## Computed shear modulus, Poisson's ratio and formation energy for a set of crystals that contain silicon

For each of 8 crystals that contain silicon, the shear modulus, Poisson's ratio and formation energy were calculated using MACE-MPA-0 as implemented in MACE 0.3.16, and the results are collected in the following table.

```
crystal             shear modulus (GPa)  Poisson's ratio  formation energy (eV/atom)
ZrHfNb2Si8 (Imm2)                    96             0.25                     -0.5097
La2CdSiO6 (R-3)                      39             0.37                     -2.8942
TiNiSi2 (P4/mmm)                     65             0.34                     -0.5433
Nb2SiAs (P6_3/mmc)                   78             0.28                     -0.4602
LuScSi2O7 (C2)                       70             0.30                     -3.3948
CoNi6IrSi8 (Pm)                      76             0.31                     -0.5376
Si3Ge3N8 (R3)                       118             0.27                     -0.5137
MoSiGe (P4mm)                       142             0.20                     -0.3119
```

In most cases, a crystal whose formation energy is higher also has a shear modulus that is higher. Nb2SiAs and Si3Ge3N8 provide a counterexample. The formation energy of Nb2SiAs is higher (-0.4602 eV/atom against -0.5137 eV/atom), but the shear modulus of Nb2SiAs is lower (78 GPa against 118 GPa). MoSiGe shows the highest formation energy of all entries, -0.3119 eV/atom. At the other end of the range lies LuScSi2O7, with -3.3948 eV/atom.